### Films with (10-10) faces: mean nearest-neighbour distance and surface energy

In this experiment the mean nearest-neighbour distance and surface energy of 11 films with (10-10) faces were computed with PET-OMAD-S, and UPET 0.3.1 was used for all runs. The table collects the results.

```
crystal           crystal structure    film  mean nearest-neighbour distance (Å)  surface energy (J/m²)
MgTe(10-10)                wurtzite   4.0 Å                                 2.72                    0.3
MgZnCdTe3(10-10)             P6_3mc  11.6 Å                                 2.69                    0.2
Zn(10-10)                       hcp  11.5 Å                                 2.62                    0.7
WAs(10-10)                 wurtzite   7.9 Å                                 2.49                    0.2
MgSc2N(10-10)              P6_3/mmc   5.5 Å                                 2.35                    1.3
Zr2HfN3(10-10)                P-3m1   8.4 Å                                 2.14                    2.8
Ta2NbC3(10-10)                P-3m1  10.9 Å                                 2.11                    3.6
TiMoN2(10-10)                 P-3m1   5.0 Å                                 2.03                    1.8
AlGa2N3(10-10)                P-3m1  10.3 Å                                 1.96                    3.2
BP(10-10)                  wurtzite  13.8 Å                                 1.92                    1.7
GaN(10-10)                 wurtzite  11.2 Å                                 1.89                    1.7
```

Crystals with a larger mean nearest-neighbour distance tend to have a lower surface energy. Compare Ta2NbC3(10-10) with GaN(10-10): although Ta2NbC3(10-10) has the larger mean nearest-neighbour distance, 2.11 Å as opposed to 1.89 Å, its surface energy (3.6 J/m²) is higher than that of GaN(10-10) (1.7 J/m²). The tendency is broken by Zr2HfN3(10-10) and BP(10-10) as well. Here the larger mean nearest-neighbour distance belongs to Zr2HfN3(10-10), 2.14 Å as opposed to 1.92 Å, whereas the surface energy is higher for Zr2HfN3(10-10) (2.8 J/m²) than for BP(10-10) (1.7 J/m²). In the mean nearest-neighbour distance column, the top value is found for MgTe(10-10) and the bottom value for GaN(10-10), 2.72 Å and 1.89 Å respectively.